Crystals that contain yttrium: product of resistivity and mean free path and density of states near the Fermi level

Below are product of resistivity and mean free path and density of states near the Fermi level for 9 crystals that contain yttrium, as obtained from calculations with PBE in FLEUR MaX-R8.1. The geometries were taken from a previous relaxation with PBEsol. Mean atomic mass is given for reference and is fixed by the formula of each crystal.

```
crystal	structure	resistivity × mean free path (×10⁻¹⁶ Ω m²)	mean atomic mass (u)	DOS within 0.2 eV of the Fermi level (states/eV per atom)
YS	rock salt	9.72	60.5	0.4
YZn	CsCl type	10.06	77.1	1.2
YSe	rock salt	10.39	83.9	0.5
YMg	CsCl type	11.08	56.6	1.3
YCu	CsCl type	11.16	76.2	0.6
YAu	CsCl type	11.76	142.9	0.6
YHg	CsCl type	11.86	144.7	1.1
YTl	CsCl type	20.31	146.6	0.7
YSb	rock salt	51.60	105.3	0.1
```

YSb has the largest product of resistivity and mean free path, at 51.60 ×10⁻¹⁶ Ω m². YS has the smallest, at 9.72 ×10⁻¹⁶ Ω m². The data show a tendency for mean atomic mass to increase with product of resistivity and mean free path: entries with a larger product of resistivity and mean free path mostly have a higher mean atomic mass. Compared with YZn, YMg has a larger product of resistivity and mean free path (11.08 ×10⁻¹⁶ Ω m² against 10.06 ×10⁻¹⁶ Ω m²) but a lower mean atomic mass (56.6 u against 77.1 u), contrary to the tendency.